Results for crystals of space group P-6m2: band gaps

For this report I calculated the band gaps of 8 crystals of space group P-6m2 with optB88-vdW, using SIESTA, and the results are collected in the table. The atomic positions and cell shapes come from a relaxation that I had done before with r2SCAN. The mean atomic mass follows from the formula of each crystal and was not obtained from the calculations.

```
crystal	band gap (eV)	mean atomic mass (u)
ZrWGe2	0.00	105.08
ZrWC2	0.00	74.77
BaCaO2	2.65	52.35
BaSrPt2O6	1.65	71.11
ZrWSi2	0.00	82.81
BaSrO2	2.69	64.24
LuSc2AlO6	3.46	38.79
RbPb2AsBr2	0.21	122.43
```

When I compared the band gap with the mean atomic mass, a larger band gap was most of the time linked to a lower mean atomic mass. An example that breaks the pattern is RbPb2AsBr2 compared with ZrWC2. Its band gap (0.21 eV) is larger than that of ZrWC2 (0.00 eV), and still its mean atomic mass (122.43 u) is higher than the 74.77 u of ZrWC2.